### Calculated effective electron mass and effective hole mass of crystals of three elements

The table below lists the effective electron mass and effective hole mass of 7 crystals of three elements, which I calculated with TASK in GPAW 26.7.0. I should add that the structures themselves were relaxed earlier with r2SCAN+rVV10, not with the method used for these values. I have included the mean atomic mass, but it was not calculated in the same sense as the other columns. It comes from the formula alone.

| crystal | structure | electron mass (mₑ) | mean atomic mass (u) | hole mass (mₑ) |
|---|---|---|---|---|
| Sn2TeSe | Pmn2_1 | 0.2 | 111 | 0.2 |
| SnPbBr4 | P4/nmm | 0.4 | 108 | 1.2 |
| GeSn3Se4 | Cmc2_1 | 0.2 | 93 | 0.4 |
| Ge5Sn3Se8 | Cm | 0.2 | 84 | 0.5 |
| CdSnO2 | P4mm | 0.4 | 66 | 0.8 |
| B3AsN2 | R32 | 0.8 | 23 | 1.1 |
| B3PN2 | R32 | 1.0 | 15 | 0.9 |

- At one end of the range in effective hole mass stands SnPbBr4 with 1.2 mₑ, at the other Sn2TeSe with 0.2 mₑ.
- If I compare two crystals from the table, the one with the larger effective hole mass more often than not has the larger effective electron mass.
- Not every pair fits. For SnPbBr4 and B3PN2 the effective hole mass is 1.2 mₑ and 0.9 mₑ, the effective electron mass 0.4 mₑ and 1.0 mₑ, so SnPbBr4 has the smaller effective electron mass in spite of its larger effective hole mass.
- Among the 3 crystals that contain selenium, the effective hole mass averages 0.4 mₑ. Among the others it averages 1.0 mₑ.